# Crystals that contain germanium and their band gap, effective electron mass and effective hole mass

The band gap, effective electron mass and effective hole mass given below for 7 crystals that contain germanium were obtained from r2SCAN calculations performed with GPAW. The mean atomic mass listed in the table is not a calculated quantity but follows directly from the chemical formula.

```
crystal,band gap (eV),electron mass (mₑ),mean atomic mass (u),hole mass (mₑ)
GeO2 (Pccn),3.97,0.4,34.88,2.73
Hf2SiGeO8 (Cmm2),3.39,0.7,48.81,2.09
HfSiGeSnO8 (Cmmm),2.70,0.4,43.83,1.56
Hf3Ge3N8 (P-6),2.05,0.3,61.82,1.37
AlGeP (P3m1),1.02,0.4,43.53,0.18
Ge2PbTe2Se (P3m1),0.82,0.2,114.44,0.25
Si5Ge (P-3m1),0.57,0.3,35.51,0.20
```

GeO2 shows the largest band gap of all entries, 3.97 eV. At the other end of the range lies Si5Ge, with 0.57 eV. As a rule, though not in every case, the effective hole mass is larger for crystals whose band gap is larger.

The trend does not hold for AlGeP and Ge2PbTe2Se. The band gap is larger for AlGeP (1.02 eV) than for Ge2PbTe2Se (0.82 eV), but the effective hole mass of AlGeP, 0.18 mₑ, is smaller than the 0.25 mₑ of Ge2PbTe2Se. The mean band gap is 3.35 eV for the 3 crystals that contain oxygen and 1.11 eV for those that do not.